Using VASP 6.6.1 at the LDA level, we computed the net spin moments per atom of 14 crystals that contain oxygen. The table collects these results. The crystal structures had been relaxed with r2SCAN before these calculations. No calculation is behind the mean atomic mass. The formula of each crystal determines it.

```
crystal       structure  mean atomic mass (u)  net moment per atom (μB)
MnGeO3              R-3                  35.1                     0.000
Sr3Ti2RuO9       P4/mmm                  40.2                     0.016
Ba2NbRuO6         Fm-3m                  56.5                     0.093
Sr2CuSO6           I4/m                  36.7                     0.107
ZrVO4                Pc                  34.4                     0.167
TiVO4              Pnc2                  27.1                     0.167
TiVO4            Pmc2_1                  27.1                     0.168
Nb2VWO8            Cmm2                  45.7                     0.183
NbVO4              P2_1                  34.6                     0.332
Ca2Co2O5           Pbam                  30.9                     0.481
Ti2MnO4          spinel                  30.7                     0.568
TaFeO4           P2_1/c                  50.1                     0.769
TaFeO4             P2/c                  50.1                     0.831
Ba2Fe2H2Se2O     I4/mmm                  62.5                     0.868
```

- Of the crystals in the table, Ba2Fe2H2Se2O has the largest net spin moment per atom, 0.868 μB, and MnGeO3 has the smallest, 0.000 μB.
- The net spin moment per atom does not follow the mean atomic mass in any recognisable way in this set.
- If we take only the 3 crystals that contain iron, we find a mean net spin moment per atom of 0.823 μB, compared with 0.207 μB for all others.